## Lattice parameter a and band gap for a set of crystals of space group P-43m that contain fluorine

I ran PBEsol calculations in GPAW 26.7.0 for 9 crystals of space group P-43m that contain fluorine. The table gives the resulting lattice parameter a and band gap for each of them.

\begin{tabular}{lrr}
\hline
crystal & a (Å) & band gap (eV) \\
\hline
Ca4H3F5 & 5.4067 & 4.7 \\
ZrNF & 5.1926 & 2.5 \\
Ca4H7F & 5.3794 & 0.9 \\
MnInF4 & 4.7655 & 0.6 \\
Au4PF & 5.1124 & 0.4 \\
MnAgF4 & 4.7131 & 0.0 \\
MnTlF4 & 5.0248 & 0.0 \\
MnHgF4 & 4.7975 & 0.0 \\
TiInF4 & 5.0774 & 0.0 \\
\hline
\end{tabular}

I see a tendency for lattice parameter a and band gap to go up together, with some exceptions. There are exceptions, such as TiInF4 and MnInF4: TiInF4 has the larger lattice parameter a (5.0774 Å against 4.7655 Å), yet its band gap is smaller (0.0 eV against 0.6 eV). Compare Ca4H3F5 and Ca4H7F: almost equal in lattice parameter a, at 5.4067 Å and 5.3794 Å, yet far apart in band gap, at 4.7 eV and 0.9 eV. With PBEsol, calculated band gaps usually come out smaller than the measured values.